### Computed mean nearest-neighbour distance and density of crystals that contain oxygen

Listed: 12 crystals that contain oxygen, with their mean nearest-neighbour distance and density from PET-MAD-S 1.6 calculations in UPET. The mean atomic mass follows directly from the formula and was not calculated.

```
crystal	mean atomic mass (u)	mean nearest-neighbour distance (Å)	density (g/cm³)
Na3LiNb4O12 (C2)	31.98	1.969	3.967
Al3GaO6 (Cm)	24.67	1.795	4.227
TiO2 (Pbcn)	26.62	1.867	4.325
KY2AgO4 (C2/m)	48.60	2.368	5.327
VCoO4 (Cmmm)	28.98	1.867	5.336
BaZrO2 (R3m)	65.14	2.155	5.393
Cr2AgBiO8 (I-4)	45.74	1.789	6.084
Pb2CBr2O3 (P4/mbm)	79.28	2.025	6.553
In2O3 (Fdd2)	55.53	2.110	7.549
LaBi2ClO4 (P4/mmm)	82.04	2.428	7.603
Ba2ZnWO6 (Fm-3m)	61.99	2.137	7.676
HfTa3O8 (Pmmm)	70.78	2.022	9.917
```

LaBi2ClO4 has the largest mean nearest-neighbour distance in the table, 2.428 Å, and Cr2AgBiO8 the smallest, 1.789 Å. In most cases, the crystal with the larger mean nearest-neighbour distance also has the higher mean atomic mass. This does not hold for KY2AgO4 and Pb2CBr2O3. The mean nearest-neighbour distance of KY2AgO4, 2.368 Å, exceeds the 2.025 Å of Pb2CBr2O3, but the mean atomic mass of KY2AgO4 is lower: 48.60 u against 79.28 u.